The following table gives calculated density of states near the Fermi level, mean nearest-neighbour distance and surface energy for 12 films with (010) faces. The calculations used PBEsol as implemented in GPAW.

```
crystal          crystal structure    film  DOS within 0.2 eV of the Fermi level (states/eV per atom)  mean nearest-neighbour distance (Å)  surface energy (J/m²)
Ba3Al2Si2(010)                Immm  10.0 Å                                                       0.70                                2.855                  0.749
Si2GeC(010)                     Cm   8.6 Å                                                       0.15                                2.011                  0.771
SiGeP2(010)                     Cm   8.6 Å                                                       0.25                                2.311                  0.980
TiGe2(010)                    Fddd   4.3 Å                                                       0.73                                2.601                  1.659
ZrHfC2(010)                   Pmmn   4.6 Å                                                       0.13                                2.198                  1.994
TiSi(010)                     Pnma   5.4 Å                                                       0.61                                2.437                  2.155
TaNb(010)                     Cmmm  18.6 Å                                                       1.28                                2.794                  2.437
TaAl2Pt(010)                Pmc2_1   5.7 Å                                                       1.09                                2.602                  2.451
WMoSi4(010)                   Cmmm  15.7 Å                                                       0.32                                2.563                  2.718
Zr3Ru2WSi3(010)               Amm2   5.9 Å                                                       0.94                                2.545                  2.746
TaNbP2(010)                   Pmm2  14.9 Å                                                       0.39                                2.481                  3.085
NbW3(010)                     Cmmm   6.8 Å                                                       0.98                                2.705                  3.431
```

In most pairs of crystals, the one whose mean nearest-neighbour distance is larger also has the higher density of states near the Fermi level. Take Ba3Al2Si2(010) and TaAl2Pt(010). The mean nearest-neighbour distance of Ba3Al2Si2(010) is larger, 2.855 Å against 2.602 Å, but its density of states near the Fermi level, 0.70 states/eV per atom, is lower than that of TaAl2Pt(010), 1.09 states/eV per atom. Of all entries, the highest density of states near the Fermi level belongs to TaNb(010) (1.28 states/eV per atom) and the lowest density of states near the Fermi level to ZrHfC2(010) (0.13 states/eV per atom).